The calculated volume per atom, band gap and density of a set of crystals that contain oxygen

Using HSE06 in the unnamed plane-wave code, we calculated the volume per atom, band gap and density of 10 crystals that contain oxygen, and the results are collected in the table below. The mean atomic mass is given by the formula of each crystal, not by the calculations.

| crystal | structure | volume per atom (Å³) | mean atomic mass (u) | band gap (eV) | density (g/cm³) |
|---|---|---|---|---|---|
| V2O5 | C2/c | 10.2 | 26.0 | 2.8 | 4.2 |
| NiO | P4_2/mmc | 9.7 | 37.3 | 2.3 | 6.4 |
| SrCaO2 | P4/mmm | 15.6 | 39.9 | 4.9 | 4.3 |
| CaSnO3 | R-3 | 13.3 | 41.4 | 4.9 | 5.1 |
| Y2O3 | Pnma | 12.7 | 45.2 | 4.3 | 5.9 |
| Sr2SnO4 | Cmce | 14.8 | 51.1 | 4.7 | 5.7 |
| SrO | rock salt | 17.1 | 51.8 | 4.8 | 5.0 |
| Sr3CdO4 | Pm-3m | 16.1 | 54.9 | 1.9 | 5.7 |
| KBaTa2O6 | Fm-3m | 13.1 | 63.4 | 0.0 | 8.0 |
| InAuO2 | P6_3/mmc | 14.7 | 85.9 | 1.1 | 9.7 |

A larger band gap tends to go with a lower density in this table. One pair that breaks the pattern is CaSnO3 and V2O5. Although CaSnO3 has a larger band gap (4.9 eV, compared with 2.8 eV for V2O5), its density is higher (5.1 g/cm³, compared with 4.2 g/cm³). No crystal in the table has a density above that of InAuO2, which comes to 9.7 g/cm³, and none falls below that of V2O5, at 4.2 g/cm³.